What follows is a set of 12 sheets that contain titanium, with the density of states near the Fermi level and work function of each worked out by calculation with LDA in VASP. Each structure had first been relaxed with PBE+D3(BJ), a separate method from that used for the calculations themselves.

| crystal | form | DOS within 0.2 eV of the Fermi level (states/eV per atom) | work function (eV) |
|---|---|---|---|
| TiCl3 | 2 layers | 0.68 | 5.407 |
| Hf3TiSe8 | single layer | 0.12 | 5.511 |
| ZrTi2SnTe8 | 2 layers | 0.45 | 5.238 |
| TiTe2 | 5 layers | 0.51 | 5.105 |
| ZrHfTiSe6 | single layer | 0.14 | 5.513 |
| TiSnSe4 | 2 layers | 0.23 | 6.013 |
| TiBr3 | 2 layers | 0.74 | 5.163 |
| TiTaSe2S2 | 2 layers | 0.46 | 5.371 |
| TiS2 | 4 layers | 0.20 | 6.073 |
| TiSeS | turned 180°, S over Se | 0.25 | 5.720 |
| TiSnS4 | single layer | 0.16 | 6.489 |
| TiSe2 | 5 layers | 0.33 | 5.606 |

TiSnS4 has the largest work function in the table, 6.489 eV, and TiTe2 the smallest work function, 5.105 eV. A higher density of states near the Fermi level tends to go with a smaller work function in this table. The trend is not without exceptions. The density of states near the Fermi level of TiSnSe4 is higher than that of Hf3TiSe8, 0.23 states/eV per atom compared with 0.12 states/eV per atom, but the work function of TiSnSe4 is larger: 6.013 eV against 5.511 eV. Those 4 crystals that contain sulfur come out at 5.913 eV for the mean work function, and the remaining crystals at 5.444 eV.